Calculated band gap, effective hole mass and effective electron mass for crystals that contain magnesium

Using the unnamed code at the r2SCAN+D4 level, we computed the band gap, effective hole mass and effective electron mass of 7 crystals that contain magnesium. The table collects these results. We did not relax the structures again, since they had already been relaxed with r2SCAN. The mean atomic mass is included for comparison. It is taken from the formula and does not depend on the calculations. Calculations of this kind do not tell us whether all of these crystals can be made, and some of them exist only on paper.

\begin{tabular}{lrrrrr}
\hline
crystal & structure & band gap (eV) & hole mass (mₑ) & electron mass (mₑ) & mean atomic mass (u) \\
\hline
Mg2ZnCd2HgTe6 & P1 & 1.4 & 0.27 & 0.123 & 108.75 \\
MgZn4HgSe2S4 & Cm & 1.5 & 0.49 & 0.173 & 64.38 \\
Mg3Zn2HgSe2S4 & Cm & 1.8 & 0.54 & 0.213 & 57.54 \\
Mg4ZnHgSe2S4 & Cm & 2.0 & 0.62 & 0.244 & 54.11 \\
Mg5HgSe2S4 & Cm & 2.1 & 0.62 & 0.263 & 50.69 \\
MgZnO2 & P3m1 & 3.0 & 1.28 & 0.322 & 30.42 \\
Mg5Zn2O7 & C2/m & 3.7 & 2.09 & 0.339 & 26.02 \\
\hline
\end{tabular}

In most cases, the crystal with the higher mean atomic mass has the smaller effective hole mass. No crystal in the table exceeds Mg5Zn2O7 in effective hole mass (2.09 mₑ), and none falls below Mg2ZnCd2HgTe6 (0.27 mₑ). The 4 crystals that contain sulfur have a mean effective hole mass of 0.57 mₑ, the others one of 1.21 mₑ.